**Table of calculated work function and mean nearest-neighbour distance: films with (010) faces**

The following table gives the work function and mean nearest-neighbour distance of 8 films with (010) faces, as calculated in the unnamed code with PBEsol.

```
crystal         crystal structure                     film  work function (eV)  mean nearest-neighbour distance (Å)
CrW2MoN4(010)                  Cm                    4.2 Å                4.35                               2.0118
ScPd2P(010)                     –   7 Å, Sc at the surface                3.00                               2.3567
WP2(010)                     C2/m                    9.4 Å                4.89                               2.3758
Fe3CoNiPd(010)               Amm2                    7.3 Å                4.68                               2.4412
NiCu2(010)                      –  11 Å, Cu at the surface                4.89                               2.4579
RhIr3(010)                   C2/m                    4.1 Å                4.86                               2.5368
Al3Cu(010)                   C2/m                    9.8 Å                4.17                               2.5943
AuSn4(010)                   Ccce                   17.6 Å                4.10                               2.8370
```

The mean nearest-neighbour distance ranges from 2.0118 Å for CrW2MoN4(010) to 2.8370 Å for AuSn4(010). The mean nearest-neighbour distance does not follow the work function in any clear way across this set.